## Crystals that contain oxygen compared by birefringence and refractive index

The birefringence and refractive index of 19 crystals that contain oxygen were calculated with the unnamed code at the PBE level and are collected in the table. The mean atomic mass is not a calculated result but follows from the formula.

```
crystal            structure  birefringence, extraordinary less ordinary index  long-wavelength refractive index  mean atomic mass (u)
PbTiO3      cubic perovskite                                             0.000                              2.92                 60.61
TiO2                P4_2/nmc                                            -0.479                              2.78                 26.62
SnPbO3      cubic perovskite                                             0.000                              2.51                 74.78
Ba2ZnMoO6              Fm-3m                                             0.000                              2.31                 53.20
HfTiO4              I4_1/amd                                             0.186                              2.23                 48.39
PbSb2O6                P-31m                                            -0.060                              2.12                 60.75
LaClO                 P4/nmm                                            -0.063                              2.07                 63.45
Al2GaInO6                 R3                                            -0.047                              2.02                 33.45
ScClO                 P4/nmm                                            -0.378                              1.95                 32.13
CaSb2O6                P-31m                                            -0.214                              1.91                 42.18
LiGaO2              P6_3/mmc                                            -0.249                              1.90                 27.17
Na2O            antifluorite                                             0.000                              1.80                 20.66
Li2O            antifluorite                                             0.000                              1.71                  9.96
TiSiO4                 F-43m                                             0.000                              1.61                 23.32
Na2MgC2O6                R-3                                            -0.165                              1.58                 17.30
SiO2                  P3_221                                             0.009                              1.56                 20.03
SiO2                  P3_121                                             0.010                              1.56                 20.03
CsBe2BO3F2               R32                                            -0.067                              1.51                 27.53
RbBe2BO3F2               R32                                            -0.081                              1.48                 22.26
```

Of these crystals, HfTiO4 has the highest birefringence, at 0.186, whilst TiO2 has the lowest birefringence, at -0.479. In this table there is no clear relation between mean atomic mass and birefringence.